## Calculated density of states near the Fermi level and volume per atom for crystals that contain titanium

Calculations with PBEsol in GPAW gave density of states near the Fermi level and volume per atom for 9 crystals that contain titanium, as tabulated below. Some of these crystals exist only on paper. Calculations of this kind cannot show whether all of them can be made.

```
crystal	structure	DOS within 0.2 eV of the Fermi level (states/eV per atom)	volume per atom (Å³)
Ti6GaAs	P-6m2	0.90	15.515
TiIrO4	Cmmm	0.37	10.522
TiCr3Al2C2	P3m1	0.60	11.439
TiTaCN	R3m	0.33	10.241
TiSb	NiAs type	0.90	21.213
TiTaCN	Pmm2	0.80	10.576
LaTiO3	cubic perovskite	0.40	11.974
TiNiPtRu	P4mm	1.07	13.557
Ti2V2Si3Ge	Pmmm	0.65	13.800
```

Crystals with a larger volume per atom mostly have a higher density of states near the Fermi level as well. LaTiO3 and TiTaCN (Pmm2) do not fit this pattern. Volume per atom is larger for LaTiO3 (11.974 Å³ against 10.576 Å³), while its density of states near the Fermi level is lower (0.40 states/eV per atom against 0.80 states/eV per atom).

Mean volume per atom is 10.752 Å³ for the 3 crystals that contain carbon and 14.430 Å³ for the rest. Volume per atom is largest for TiSb (21.213 Å³) and smallest for TiTaCN (R3m) (10.241 Å³).